Results for crystals that contain indium: elastic constant C12 and volume per atom

The table below lists the elastic constant C12 and volume per atom of 14 crystals that contain indium. All values were calculated with LDA in SIESTA.

```
crystal,C12 (GPa),volume per atom (Å³)
InNi (CsCl type),141,14.49
InBP2 (P-4m2),42,17.36
InAgSe2 (R-3m),57,21.43
GaInP2 (R3m),46,22.44
In4Pt (Im-3m),62,24.14
AlIn2As3 (I-4m2),29,25.98
In2SeS (R3m),28,26.66
In2SeS (P-3m1),26,27.05
BaInP (P6_3/mmc),60,27.85
GaInTeSe (P-6m2),24,28.86
In2TeSe (R3m),22,30.66
In2BiP (P-4m2),31,30.72
In2BiAs (P-4m2),28,32.34
In2BiSb (P-4m2),25,35.58
```

- As a general tendency, the volume per atom and the elastic constant C12 move in opposite directions: crystals whose volume per atom is larger usually have a lower elastic constant C12.
- In2SeS (P-3m1) and In2BiP are one counterexample. The volume per atom of In2BiP (30.72 Å³) is larger than that of In2SeS (P-3m1) (27.05 Å³), but the elastic constant C12 of In2BiP (31 GPa) is higher than that of In2SeS (P-3m1) (26 GPa).
- The elastic constant C12 decreases at each step of the series In2BiP 31 GPa, In2BiAs 28 GPa, In2BiSb 25 GPa. In this series, one element moves down a group while the rest stay the same.
- Of the crystals in the table, InNi has the highest elastic constant C12, at 141 GPa, and In2TeSe has the lowest, at 22 GPa.